**Table of maximum gap near the Fermi level and maximum atomic spin moment for point defects in crystals that contain potassium**

Below are maximum gap near the Fermi level and maximum atomic spin moment for 12 point defects in crystals that contain potassium. Every value is a calculated result. The calculations used PBEsol and were run in CP2K. r2SCAN was used for an earlier relaxation of the crystal structures.

| crystal | crystal structure | defect | max. gap near the Fermi level (eV) | max. spin moment of an atom (μB) |
|---|---|---|---|---|
| K2WO4 | C2/m | Ta-doped, cell of 28 atoms | 4.06 | 0.561 |
| K2BrCl | R-3m | O-doped, cell of 28 atoms | 2.87 | 0.999 |
| KLiNb2O6 | C2 | Zr-doped, cell of 30 atoms | 2.65 | 0.505 |
| KZn2BBr2O3 | R32 | Sb-doped, cell of 63 atoms | 2.48 | 0.908 |
| KAlSiO4 | P6_3 | Sb-doped, cell of 42 atoms | 2.15 | 0.547 |
| K2MoO4 | spinel | Mo vacancy, cell of 27 atoms | 2.11 | 1.477 |
| K2PdCl4 | P4/mmm | K vacancy, cell of 27 atoms | 1.40 | 0.148 |
| K2TaNbO6 | Fm-3m | Nb vacancy, cell of 39 atoms | 1.24 | 0.603 |
| KNbO3 | Amm2 | N-doped, cell of 40 atoms | 1.10 | 0.794 |
| KCrO2 | C2/m | H interstitial, cell of 33 atoms | 0.87 | 3.617 |
| K3Ag3As2 | R-3m | Ge-doped, cell of 32 atoms | 0.73 | 0.535 |
| K2TaSbO6 | P4/mmm | 8.33% N | 0.22 | 0.764 |

Of all crystals in the table, Ta-doped K2WO4 has the largest maximum gap near the Fermi level, with 4.06 eV. K2TaSbO6 with 8.33% N has the smallest, with 0.22 eV. No clear tendency links the maximum atomic spin moment to the maximum gap near the Fermi level in these data.